Crystals that contain tantalum: maximum atomic spin moments

Using VASP and the r2SCAN method, we computed the maximum atomic spin moments for 7 crystals that contain tantalum, and the table gathers them in one place. The crystal structures used here had been relaxed beforehand with a different method, PBE+D3(BJ). Only the mean atomic mass does not come from the calculations, since it is determined by the formula.

| crystal | structure | mean atomic mass (u) | max. spin moment of an atom (μB) |
|---|---|---|---|
| TaReS4 | P-6m2 | 83 | 0.5 |
| TaReTeSe3 | P3m1 | 122 | 0.7 |
| TaVSe4 | P-6m2 | 91 | 1.1 |
| TaVW2S8 | Pmm2 | 71 | 1.2 |
| HfTaVS6 | P3m1 | 67 | 1.3 |
| TaVSnS6 | P312 | 60 | 1.6 |
| TaFeS4 | P-6m2 | 61 | 2.1 |

- As a rule of thumb, the maximum atomic spin moment runs against the mean atomic mass here. A crystal whose mean atomic mass is higher mostly has a maximum atomic spin moment that is smaller.
- The tendency does not hold everywhere. Compared with TaReS4, TaReTeSe3 has a higher mean atomic mass (122 u against 83 u) but a larger maximum atomic spin moment (0.7 μB against 0.5 μB).
- The largest maximum atomic spin moment belongs to TaFeS4 (2.1 μB), while TaReS4 has the smallest (0.5 μB).